Crystals of space group P-3m1: mean nearest-neighbour distance, density and density of states near the Fermi level

The mean nearest-neighbour distance, density and density of states near the Fermi level of 8 crystals of space group P-3m1 are collected here. Each value is the result of a calculation with HSE06 in the unnamed code.

```
crystal   mean nearest-neighbour distance (Å)  density (g/cm³)  DOS within 0.2 eV of the Fermi level (states/eV per atom)
Ti3NO2                                  2.100            5.509                                                       0.32
Nb3C2                                   2.159            7.808                                                       0.37
Ta3C2                                   2.171           14.787                                                       0.40
Al3Ni2                                  2.419            4.878                                                       0.21
Al3Cu2                                  2.474            4.671                                                       0.21
Ga3Cu2                                  2.496            7.237                                                       0.34
TiAl3Ni2                                2.496            5.086                                                       0.39
In3Cu2                                  2.735            7.955                                                       0.34
```

- Ta3C2 has the highest density in the table, 14.787 g/cm³. The lowest density belongs to Al3Cu2, at 4.671 g/cm³.
- The density mostly follows the density of states near the Fermi level. A higher density of states near the Fermi level usually comes with a higher density.
- Compare TiAl3Ni2 with In3Cu2. With 0.39 states/eV per atom against 0.34 states/eV per atom, TiAl3Ni2 has the higher density of states near the Fermi level. Its density, however, is lower, at 5.086 g/cm³ against 7.955 g/cm³.
- Down the group, the density rises at each step: Al3Cu2 4.671 g/cm³, Ga3Cu2 7.237 g/cm³, In3Cu2 7.955 g/cm³.
- Crystals that contain aluminium, 3 in all, average 4.878 g/cm³ in density, against 8.659 g/cm³ for the rest.